Here you will find 9 films that contain niobium, each with its surface energy and mean nearest-neighbour distance. None of these values are measured. They come from SevenNet-0 calculations run in SevenNet.

| crystal | crystal structure | film | surface energy (J/m²) | mean nearest-neighbour distance (Å) |
|---|---|---|---|---|
| NbMo2(0001) | CdI2 type | 11.2 Å | 3.13 | 2.62 |
| Nb4WMo5(110) | P4/mmm | 6.8 Å | 2.63 | 2.70 |
| TaNb3Mo2(11-20) | P-3m1 | 4.6 Å | 2.41 | 2.67 |
| ZrNbP(001) | Pnma | 12.4 Å | 1.99 | 2.61 |
| NbP(110) | I4_1md | 7.0 Å | 1.68 | 2.45 |
| TiNbSi4(010) | Amm2 | 7.0 Å | 1.59 | 2.50 |
| NbFeSb(110) | half-Heusler | 8.4 Å | 1.27 | 2.45 |
| NbSi2BiO8(100) | I-4m2 | 10.2 Å | 0.36 | 1.74 |
| NbFeO4(010) | Cmmm | 13.4 Å | 0.32 | 1.98 |

- Across the table, a higher surface energy tends to go with a larger mean nearest-neighbour distance.
- NbMo2(0001) and Nb4WMo5(110) go against this tendency. NbMo2(0001) has the higher surface energy of the two (3.13 J/m² against 2.63 J/m²), yet its mean nearest-neighbour distance (2.62 Å) is smaller than that of Nb4WMo5(110) (2.70 Å).
- The mean nearest-neighbour distance ranges from 1.74 Å for NbSi2BiO8(100) to 2.70 Å for Nb4WMo5(110).